The values in the table below are the formation energy, density and mean nearest-neighbour distance of 7 crystals of space group P4/nmm, calculated with SevenNet-0 using SevenNet. The mean atomic mass is listed only for reference, since it follows from the formula rather than from the calculations.

```
crystal     formation energy (eV/atom)  density (g/cm³)  mean nearest-neighbour distance (Å)  mean atomic mass (u)
KCaBi                           -0.668              3.8                                 3.39                  96.1
TiMnCo4Pb2                       0.088             10.7                                 2.65                  94.1
BaSrZrHfO6                      -3.325              6.6                                 2.25                  59.1
LiFeP                           -0.669              3.8                                 2.38                  31.3
ZrPdP2                          -0.858              6.6                                 2.60                  64.9
ZrNiP2                          -0.958              6.0                                 2.46                  53.0
ZrPtP2                          -0.805              8.8                                 2.61                  87.1
```

TiMnCo4Pb2 comes out with the highest formation energy in the table (0.088 eV/atom), and BaSrZrHfO6 with the lowest formation energy (-3.325 eV/atom). The mean nearest-neighbour distance follows the formation energy fairly well, in the sense that crystals whose formation energy is higher mostly have a larger mean nearest-neighbour distance too.

LiFeP and ZrPdP2 go against the trend. With a formation energy of -0.669 eV/atom, LiFeP lies above ZrPdP2 at -0.858 eV/atom, while its mean nearest-neighbour distance is smaller, at 2.38 Å against 2.60 Å. Take ZrNiP2 -0.958 eV/atom, ZrPdP2 -0.858 eV/atom, ZrPtP2 -0.805 eV/atom, where one element moves down its group and the rest stay the same. The formation energy goes up at every step.